## Computed distance to the site's neighbours and change in volume per atom of point defects in crystals that contain oxygen

We calculate the distance to the site's neighbours and change in volume per atom of 15 point defects in crystals that contain oxygen with PBE, using the unnamed code, and collect the results below.

```
crystal	crystal structure	defect	mean distance to neighbours (Å)	change in volume (%)
Mg4ZnO5	I4/m	Li-doped, cell of 40 atoms	2.1872	-0.73
SrTiO3	cubic perovskite	Fe-doped, cell of 40 atoms	1.9511	-0.64
BaBiO3	C2/m	4.17% N	2.1849	-0.54
NiSbO3	R3	N-doped, cell of 40 atoms	2.0716	-0.52
ZrO2	P2_1/c	Sc-doped, cell of 24 atoms	2.1984	-0.26
OsO3	ReO3 type	H-doped, cell of 32 atoms	1.9056	-0.21
Zn6CdO7	C2/m	14.3% N	2.2216	0.15
LaInCu2O4	C2/m	25% N, +2% biaxial strain in the (001) plane	1.7743	0.22
ScFe2BiO6	R3	Ti-doped, cell of 40 atoms	2.0143	0.31
Mg2ZnO3	P-3m1	N-doped, cell of 54 atoms	2.1569	0.49
La2Lu2Y2O9	P3m1	F-doped, cell of 45 atoms	2.3879	0.66
TiO2	Fd-3m	6.25% F	1.9534	1.53
Cu2O	Pn-3m	F-doped, cell of 24 atoms	2.0433	3.27
Rh2O3	R-3c	8.33% P	2.1697	4.80
MnO2	P4_2nm	P-doped, cell of 36 atoms	1.6395	6.65
```

These results do not tie the change in volume per atom to the distance to the site's neighbours in any consistent way. At 2.3879 Å, the distance to the site's neighbours of F-doped La2Lu2Y2O9 is the largest in the set. P-doped MnO2 has the smallest, 1.6395 Å. Sc-doped ZrO2 and Rh2O3 with 8.33% P share almost the same distance to the site's neighbours (2.1984 Å, 2.1697 Å) and still differ clearly in change in volume per atom (-0.26 %, 4.80 %).